Crystals of space group R3m and their minimum direct gaps

The calculations cover 9 crystals of space group R3m. They were run with revTPSS in VASP 6.6.1. The table collects the resulting minimum direct gaps. Before these calculations, all structures had been relaxed with r2SCAN. Note the difference in origin: the mean atomic mass is set by the formula, while the other values are calculated.

| crystal | minimum direct gap (eV) | mean atomic mass (u) |
|---|---|---|
| MgScGaO4 | 3.4 | 29 |
| KNO3 | 3.3 | 20 |
| LiNO3 | 2.8 | 14 |
| BaScNbSnO6 | 2.3 | 49 |
| ScZnInO4 | 1.8 | 41 |
| MgZn3O4 | 1.0 | 36 |
| Na4ZnAsP | 1.0 | 38 |
| GaIn3P4 | 0.6 | 67 |
| Al3Ga2Sb4P | 0.2 | 74 |

MgScGaO4 has the largest minimum direct gap here, 3.4 eV. Al3Ga2Sb4P has the smallest, 0.2 eV. The minimum direct gap and the mean atomic mass tend to move in opposite directions. A larger minimum direct gap mostly comes with a lower mean atomic mass. Compare BaScNbSnO6 with MgZn3O4. The minimum direct gap of BaScNbSnO6 is larger, 2.3 eV against 1.0 eV. But the mean atomic mass of BaScNbSnO6 is higher, 49 u against 36 u. Split the table into two groups. The 6 crystals that contain oxygen average 2.4 eV in minimum direct gap. The rest average 0.6 eV.